The volumes per atom of 8 crystals of space group P-6 that contain carbon are given below. These values come from calculations with PBE in Quantum ESPRESSO. One column is not a calculated result. The mean atomic mass follows from the formula of each crystal.

```
crystal    mean atomic mass (u)  volume per atom (Å³)
Sr2Hg2TeC                   119                  27.3
Ta5NbC6                      89                  12.2
TaNbWC3                      82                  11.8
Ta2NbC3                      82                  12.2
TaNbCN                       75                  11.9
TaNbC2                       74                  12.2
NbVC2                        42                  10.9
NbAlC2                       36                  11.7
```

Compare any two crystals in the table. In most cases, the one with the larger volume per atom also has the higher mean atomic mass. TaNbC2 and TaNbWC3 run against this tendency. Although TaNbC2 has the larger volume per atom (12.2 Å³, compared with 11.8 Å³ for TaNbWC3), its mean atomic mass of 74 u is lower than the 82 u of TaNbWC3.